**Values of density and volume per atom in crystals of space group Pm-3n**

Calculated density and volume per atom (method RPBE, code VASP) are tabulated for 10 crystals of space group Pm-3n. No calculation is involved in the mean atomic mass. It is fixed by the formula.

| crystal | mean atomic mass (u) | density (g/cm³) | volume per atom (Å³) |
|---|---|---|---|
| Na | 22.99 | 1.0 | 39.9 |
| Rb | 85.47 | 1.4 | 102.1 |
| Cs | 132.91 | 1.7 | 132.4 |
| Al | 26.98 | 2.6 | 17.2 |
| Ba | 137.33 | 3.2 | 70.2 |
| In | 114.82 | 6.4 | 29.6 |
| Sn | 118.71 | 6.7 | 29.6 |
| Pd | 106.42 | 10.9 | 16.2 |
| Ta | 180.95 | 15.8 | 19.0 |
| Ir | 192.22 | 20.8 | 15.3 |

Where the volume per atom is larger, the density is usually lower. Sn has a larger volume per atom than Al, 29.6 Å³ against 17.2 Å³, but a higher density, 6.7 g/cm³ against 2.6 g/cm³. This runs against the trend. Despite more volume per atom, Sn is denser than Al. The mean atomic mass accounts for this: 118.71 u for Sn, 26.98 u for Al. Likewise, Cs has a larger volume per atom than Na (132.4 Å³ vs. 39.9 Å³) but the higher density of the two (1.7 g/cm³ vs. 1.0 g/cm³). Why is Cs denser than Na with more volume per atom? Its atoms are heavier on average, 132.91 u against 22.99 u. In the table, Na has the lowest density, 1.0 g/cm³, and Ir the highest, 20.8 g/cm³.